Here we turn to 12 crystals that contain zinc. Their band gaps, as listed in the table, come from calculations with HSE06 performed in VASP. Relaxation of the crystal structures had been carried out with PBEsol before the present calculations. Strictly speaking, the mean atomic mass is not an outcome of the calculations but a consequence of the composition given by the formula.

```
crystal            band gap (eV)  mean atomic mass (u)
Zn4Te3S (Cm)                 1.6                 84.55
Zn2Al3GaO8 (R-3m)            5.5                 29.24
ZnCd2HgS4 (Amm2)             1.8                 77.38
ZnSb (Pbca)                  0.6                 93.57
ZnS (P6_3mc)                 3.5                 48.72
ZnPbS2 (P3m1)                1.3                 84.17
V2Zn2O7 (C2/m)               3.3                 31.33
LiZnPSe4 (I-4)               2.6                 59.88
ZnPb3Se2S2 (P3m1)            1.4                113.63
MgZnTe2 (P3m1)               2.2                 86.22
ZnS (P6_3/mmc)               2.4                 48.72
Zn2Cd2TeSe3 (Pm)             1.8                 90.01
```

No crystal in the table exceeds Zn2Al3GaO8 in band gap (5.5 eV), and none falls below ZnSb (0.6 eV). Where the mean atomic mass is higher, the band gap is usually smaller. The tendency is not without exceptions. Thus Zn2Cd2TeSe3 has a higher mean atomic mass than ZnPbS2 (90.01 u against 84.17 u), yet its band gap is larger: 1.8 eV compared with 1.3 eV.